Listed below are the formation energy and minimum direct gap of 12 crystals that contain silicon. The numbers come from calculations with PBEsol as the method and ABINIT as the code. Unlike the other columns, the mean atomic mass needs no calculation. It is fixed by the chemical formula.

| crystal | mean atomic mass (u) | formation energy (eV/atom) | minimum direct gap (eV) |
|---|---|---|---|
| YNbSi2O8 (I-4) | 30.5 | -2.9539 | 2.800 |
| TiSi2O6 (C2) | 22.2 | -2.9131 | 4.393 |
| SiO2 (P3_221) | 20.0 | -2.8636 | 5.972 |
| WSi3O8 (C2) | 33.0 | -2.4554 | 1.405 |
| Hf3Si3N8 (C2) | 52.3 | -1.3455 | 1.763 |
| LiSi2N3 (Cmc2_1) | 17.5 | -1.2989 | 5.514 |
| Si3N4 (Fd-3m) | 20.0 | -1.1932 | 3.343 |
| MgSiAs2 (I-42d) | 50.6 | -0.2900 | 1.073 |
| TiSiC2 (P-4m2) | 25.0 | -0.1244 | 0.217 |
| Si9Ge (Imm2) | 32.5 | 0.0034 | 0.655 |
| Si2Ge3Sn (I-4m2) | 65.5 | 0.0579 | 0.153 |
| Si5Sn (Imm2) | 43.2 | 0.0703 | 0.485 |

In most pairs of crystals, the one with the higher formation energy has the smaller minimum direct gap. The tendency does not hold for LiSi2N3 compared with YNbSi2O8. With -1.2989 eV/atom its formation energy is higher than the -2.9539 eV/atom of YNbSi2O8, while its minimum direct gap of 5.514 eV is larger than 2.800 eV. Likewise, the formation energy of Si3N4 is higher than that of WSi3O8, with -1.1932 eV/atom against -2.4554 eV/atom, while the minimum direct gap of Si3N4 is larger, at 3.343 eV against 1.405 eV.